This table gives calculated band gaps for 11 crystals that contain tin. The method is G0W0@PBE, and the calculations were done in VASP. The structures were relaxed with a different method, PBEsol, before these calculations. The mean atomic mass is taken from the formula of each crystal. It is not a result of the calculations. These results say nothing about whether each crystal can actually be made. Some are known only from calculations.

| crystal | structure | mean atomic mass (u) | band gap (eV) |
|---|---|---|---|
| Sc2Ni2SnTe | R3m | 75.60 | 0.51 |
| KSnAs | P6_3mc | 77.58 | 0.82 |
| Tl2SnPbI6 | P4/mmm | 149.61 | 0.82 |
| Zn2Sn2SeS3 | P3m1 | 67.92 | 1.25 |
| SnO2 | Pbcn | 50.24 | 2.52 |
| Cs2SnBr6 | Fm-3m | 95.99 | 3.22 |
| TiSnPb2O6 | Pmm2 | 67.70 | 3.69 |
| ZrGe2SnO8 | P-1 | 40.27 | 4.15 |
| ZrSnO4 | P2_1/c | 45.66 | 4.30 |
| Ge2SnO6 | C2 | 40.00 | 4.66 |
| CsRbSnF6 | P3m1 | 50.12 | 9.42 |

At one end of the band gap column stands CsRbSnF6 with 9.42 eV. At the other end stands Sc2Ni2SnTe with 0.51 eV. The mean atomic mass mostly runs against the band gap. A larger band gap usually comes with a lower mean atomic mass. Compare Cs2SnBr6 with Sc2Ni2SnTe. With 3.22 eV against 0.51 eV, Cs2SnBr6 has the larger band gap. Its mean atomic mass, however, is higher, at 95.99 u against 75.60 u. CsRbSnF6 and ZrGe2SnO8 also go against the tendency. CsRbSnF6 has the larger band gap (9.42 eV against 4.15 eV), yet its mean atomic mass is higher than that of ZrGe2SnO8: 50.12 u against 40.27 u.